### Crystals that contain magnesium: maximum zone-centre phonon frequency without LO shift and basal-plane product of resistivity and mean free path

The table below lists the maximum zone-centre phonon frequency without LO shift and basal-plane product of resistivity and mean free path of 17 crystals that contain magnesium, all calculated with PBEsol in VASP.

```
crystal    structure  max. phonon at Γ, no LO shift (cm⁻¹)  basal-plane product of resistivity and mean free path (×10⁻¹⁶ Ω m²)
Mg2Ni3B         R-3m                                 420.2                                                                19.59
MgAlSi        P4/nmm                                 362.9                                                                 8.61
MgTiPt2       P4/mmm                                 316.4                                                                11.73
MgNbPt2       P4/mmm                                 299.8                                                                12.62
MgTaPt2       P4/mmm                                 294.2                                                                12.18
Mg3Pd2         P-3m1                                 288.9                                                                10.86
MgPt2W        P4/mmm                                 283.2                                                                 9.02
SrMg2AlIn       I4mm                                 274.5                                                                14.36
MgZr3         I4/mmm                                 270.2                                                                26.13
SrMg2InGe       I4mm                                 254.8                                                                18.54
Y3Mg2Al        P-3m1                                 242.3                                                                16.68
MgGa3Pt         I4mm                                 240.9                                                                 9.59
Y3Mg2Sn        P-3m1                                 235.3                                                                31.79
BaMgGa3        I-4m2                                 234.2                                                                18.54
SrMg2ZnIn       I4mm                                 233.8                                                                10.10
Y3Mg2In        P-3m1                                 231.6                                                                21.29
MgAu       CsCl type                                 205.5                                                                 8.63
```

The maximum zone-centre phonon frequency without LO shift does not follow the basal-plane product of resistivity and mean free path in any recognisable pattern across this set. MgAlSi and MgAu have nearly the same basal-plane product of resistivity and mean free path, 8.61 ×10⁻¹⁶ Ω m² and 8.63 ×10⁻¹⁶ Ω m², yet their maximum zone-centre phonon frequency without LO shift differs clearly, at 362.9 cm⁻¹ and 205.5 cm⁻¹. Taken as a group, the 3 crystals that contain yttrium have a mean basal-plane product of resistivity and mean free path of 23.25 ×10⁻¹⁶ Ω m², the others one of 13.61 ×10⁻¹⁶ Ω m².

Calculations of this kind do not tell us whether all of these crystals can actually be made, and some of them exist only on paper.